Listed below are the calculated c-axis Drude plasma energy and longitudinal speed of sound of 13 crystals of space group I4/mmm that contain carbon. All values come from PBEsol calculations carried out in VASP 6.6.1.

```
crystal   c-axis Drude plasma energy (eV)  longitudinal speed of sound (km/s)
HfNb2CN2                            8.143                               7.225
HfTa2C3                             7.029                               6.600
Hf3C2N                              5.585                               6.385
Ti3C2N                              5.322                              10.342
Zr3C2N                              5.238                               8.422
YAg2B2C                             4.696                               5.608
Ti2VC3                              4.654                              10.214
LuNi2B2C                            4.465                               5.970
Ti2NbCN2                            4.265                               9.518
LaNi2B2C                            3.962                               6.250
Hf2TiC3                             3.248                               6.886
ZrHf2C3                             3.140                               6.758
Zr2HfC3                             3.069                               7.386
```

No clear connection between the longitudinal speed of sound and the c-axis Drude plasma energy can be seen among these crystals. Averaged over the 4 crystals that contain titanium, the longitudinal speed of sound is 9.240 km/s. For the remaining crystals the mean is 6.734 km/s. The longitudinal speed of sound ranges from 5.608 km/s for YAg2B2C to 10.342 km/s for Ti3C2N.